Crystals of space group P3m1 that contain oxygen: minimum optical phonon frequency and maximum zone-centre phonon frequency without LO shift

This table holds calculated minimum optical phonon frequency and maximum zone-centre phonon frequency without LO shift for 15 crystals of space group P3m1 that contain oxygen. The method was MACE-MPA-0, run in MACE 0.3.16. Mean atomic mass comes from the chemical formula alone. No calculation was needed for it.

| crystal | min. optical phonon at Γ (cm⁻¹) | max. phonon at Γ, no LO shift (cm⁻¹) | mean atomic mass (u) |
|---|---|---|---|
| SrSnCO | 75.34 | 461.9 | 59 |
| YInO3 | 106.64 | 478.0 | 50 |
| LaY2TiO6 | -116.08 | 496.1 | 46 |
| MgCd2SnO4 | 26.65 | 513.0 | 54 |
| MgZn2SnO4 | 33.80 | 534.6 | 42 |
| Zn3CdO4 | 47.26 | 543.0 | 47 |
| MgZn2GeO4 | 26.86 | 544.0 | 36 |
| AlCdCuO3 | -95.10 | 565.7 | 42 |
| ZrHfGeO6 | -108.72 | 583.6 | 49 |
| La3ScO6 | -55.24 | 605.6 | 56 |
| LaYAl2O6 | -120.70 | 674.9 | 38 |
| La2YAlO6 | -186.24 | 691.5 | 49 |
| BaSrReSnO6 | -128.65 | 753.8 | 63 |
| Sr3ZrRuSnO9 | -123.93 | 783.1 | 48 |
| Si3CO8 | -200.67 | 1331.0 | 19 |

The minimum optical phonon frequency ranges from -200.67 cm⁻¹ for Si3CO8 to 106.64 cm⁻¹ for YInO3. Crystals with a higher maximum zone-centre phonon frequency without LO shift tend to have a lower minimum optical phonon frequency. The rule is not strict. Compare MgZn2GeO4 and LaY2TiO6. MgZn2GeO4 has the higher maximum zone-centre phonon frequency without LO shift, 544.0 cm⁻¹ against 496.1 cm⁻¹. But its minimum optical phonon frequency, 26.86 cm⁻¹, is higher than the -116.08 cm⁻¹ of LaY2TiO6. Likewise, compare Zn3CdO4 with MgCd2SnO4. With 543.0 cm⁻¹, Zn3CdO4 has the higher maximum zone-centre phonon frequency without LO shift, while MgCd2SnO4 has 513.0 cm⁻¹. Still, the minimum optical phonon frequency of Zn3CdO4 is higher: 47.26 cm⁻¹, whereas MgCd2SnO4 has 26.65 cm⁻¹. The mean minimum optical phonon frequency is 35.97 cm⁻¹ for the 3 crystals that contain zinc, and -77.22 cm⁻¹ for the rest. A word on the signs. The table lists imaginary frequencies as negative numbers. Any such value shows that this form of the structure is not stable.